### Table of electron affinity, band gap and ionisation energy for films with (001) faces that contain oxygen

Values of electron affinity, band gap and ionisation energy are given for 8 films with (001) faces that contain oxygen. They were obtained from PBEsol calculations run in GPAW. Structures: relaxed with PBE prior to these calculations.

| crystal | crystal structure | film | electron affinity (eV) | band gap (eV) | ionisation energy (eV) |
|---|---|---|---|---|---|
| SiO2(001) | rutile | 5.4 Å | 3.341 | 4.25 | 7.6 |
| ZrGeO4(001) | – | 11 Å, O at the surface | 4.133 | 3.44 | 7.6 |
| WPbO4(001) | I4_1/a | 9.2 Å | 4.149 | 3.12 | 7.3 |
| SiGeO4(001) | P2_1/c | 9.4 Å | 4.576 | 2.56 | 7.1 |
| TiO2(001) | P4_2/mnm | 7.4 Å | 4.217 | 1.50 | 5.7 |
| AlGaO3(001) | C2/m | 22.4 Å | 5.562 | 1.50 | 7.1 |
| ZrGeSO3(001) | – | 11 Å, S at the surface | 5.021 | 0.98 | 6.0 |
| GeO2(001) | P4_2/mnm | 8.7 Å | 6.621 | 0.25 | 6.9 |

A higher ionisation energy mostly goes with a larger band gap in these crystals. Counter to this, GeO2(001) combines a higher ionisation energy than TiO2(001) (6.9 eV against 5.7 eV) with a smaller band gap (0.25 eV against 1.50 eV).